The table below lists the mean nearest-neighbour distance, density, elastic constant C13 and elastic constant C44 of 8 crystals of three elements, all calculated with PET-OMat-S+D3(BJ) in UPET.

```
crystal    structure  mean nearest-neighbour distance (Å)  density (g/cm³)  C13 (GPa)  C44 (GPa)
Cu2GeCl6         R-3                                2.231            3.587       2.09         10
Rb2ICl        P4/mmm                                3.558            3.828       5.88          4
Zn3TeSe2       I-4m2                                2.494            5.448      47.12         33
CdHgI4         P-4m2                                2.828            5.638      10.74          7
InBiS3           R3m                                2.668            5.890      21.44         13
Cd2Sb2Te5      P-3m1                                3.005            6.923      35.34         25
Bi3Te2Se        P3m1                                3.032            8.209      29.63         25
Bi3Te2Se       P-3m1                                3.031            8.249      33.01         28
```

The elastic constant C44 spans from 4 GPa for Rb2ICl to 33 GPa for Zn3TeSe2. On the whole, the elastic constant C13 goes up with the elastic constant C44: where the elastic constant C44 is higher, the elastic constant C13 tends to be higher too. The tendency does not hold everywhere. Compare Cu2GeCl6 and Rb2ICl: the elastic constant C44 is 10 GPa for Cu2GeCl6 and 4 GPa for Rb2ICl, while the elastic constant C13 is 2.09 GPa for Cu2GeCl6 and 5.88 GPa for Rb2ICl, so the elastic constant C13 of Cu2GeCl6 is lower. The 4 crystals that contain tellurium have a mean elastic constant C44 of 28 GPa, the others one of 8 GPa.